The table below lists the minimum direct gap and ionisation energy of 8 films that contain nitrogen, all calculated with LAK in VASP. The geometries came from an earlier relaxation with PBEsol.

\begin{tabular}{lrrrr}
\hline
crystal & crystal structure & film & minimum direct gap (eV) & ionisation energy (eV) \\
\hline
BN(110) & zinc blende & 6.4 Å & 3.47 & 6.8 \\
Si3N4(0001) & P6\_3/m & 5.8 Å & 2.92 & 6.4 \\
ZnGeN2(010) & Pna2\_1 & 6.4 Å & 2.15 & 6.2 \\
NaNO2(100) & Imm2 & 7.1 Å & 3.09 & 5.9 \\
AlBN2(11-20) & P3m1 & 8.6 Å & 3.06 & 5.3 \\
Sc2AlN3(001) & Immm & 18.3 Å & 1.12 & 3.6 \\
Ba3GaN3(0001) & P6\_3/m & 5.7 Å & 0.99 & 2.8 \\
Ca2HN(11-20) & P-3m1 & 10.4 Å & 0.96 & 2.7 \\
\hline
\end{tabular}

BN(110) gave the largest minimum direct gap of all the crystals listed (3.47 eV), and Ca2HN(11-20) gave the smallest minimum direct gap (0.96 eV). Across the table, the ionisation energy was generally higher for crystals whose minimum direct gap was larger. Comparing NaNO2(100) with Si3N4(0001) went against the tendency: the minimum direct gap of NaNO2(100) was larger (3.09 eV against 2.92 eV), yet its ionisation energy was lower (5.9 eV against 6.4 eV). Another exception was found for AlBN2(11-20) and ZnGeN2(010). Although the minimum direct gap of AlBN2(11-20) was larger (3.06 eV, compared with 2.15 eV for ZnGeN2(010)), its ionisation energy of 5.3 eV was lower than the 6.2 eV of ZnGeN2(010).